Calculated outward shift of the neighbours, maximum shift of a host atom and defect formation energy for point defects in crystals that contain carbon

The table lists the outward shift of the neighbours, maximum shift of a host atom and defect formation energy of 11 point defects in crystals that contain carbon, calculated with SevenNet-l3i5 in SevenNet.

```
crystal    crystal structure                                                     defect  mean outward shift of neighbours (Å)  max. shift of a host atom (Å)  defect formation energy (eV)
TaSi4C5                 P3m1           C-on-Si antisite (site 3 of 4), cell of 40 atoms                                  -0.2                          0.193                         4.408
Ta3Nb2CN4               P3m1                          N-on-C antisite, cell of 40 atoms                                   0.0                          0.040                        -2.446
In4CN3                 Pm-3m                          N-on-C antisite, cell of 32 atoms                                   0.0                          0.025                        -2.432
Ti2NbCN2                Amm2  N-on-C antisite (next to 2 Nb and 4 Ti), cell of 24 atoms                                   0.0                          0.021                        -1.313
Nb3WC4                 Pm-3m                         Nb-on-W antisite, cell of 32 atoms                                   0.0                          0.037                        -1.677
NbGaC2                P6_3mc                        Ga-on-Nb antisite, cell of 32 atoms                                   0.0                          0.304                         1.794
TaSi3C4                 P3m1                               Ta vacancy, cell of 31 atoms                                   0.1                          0.105                         4.316
Ti2AlC              P6_3/mmc                                C vacancy, cell of 31 atoms                                   0.1                          0.065                         2.675
Ti3CN2                I4/mmm                                C vacancy, cell of 29 atoms                                   0.1                          0.138                         0.995
HfMoCN                  P3m1                               Mo vacancy, cell of 35 atoms                                   0.1                          0.541                         3.548
Nb4CN3                    Cm         Nb vacancy (next to 1 C and 5 N), cell of 23 atoms                                   0.1                          0.166                         3.506
```

Of the crystals in the table, the Mo vacancy in HfMoCN has the largest maximum shift of a host atom (0.541 Å) and the N-on-C antisite in Ti2NbCN2 the smallest maximum shift of a host atom (0.021 Å). The defect formation energy mostly increases together with the maximum shift of a host atom. Compared with the Ta vacancy in TaSi3C4, the Ga-on-Nb antisite in NbGaC2 has a larger maximum shift of a host atom (0.304 Å against 0.105 Å) but a lower defect formation energy (1.794 eV against 4.316 eV), contrary to the trend.

Defect energies are for neutral defects, with atoms exchanged with the pure elements.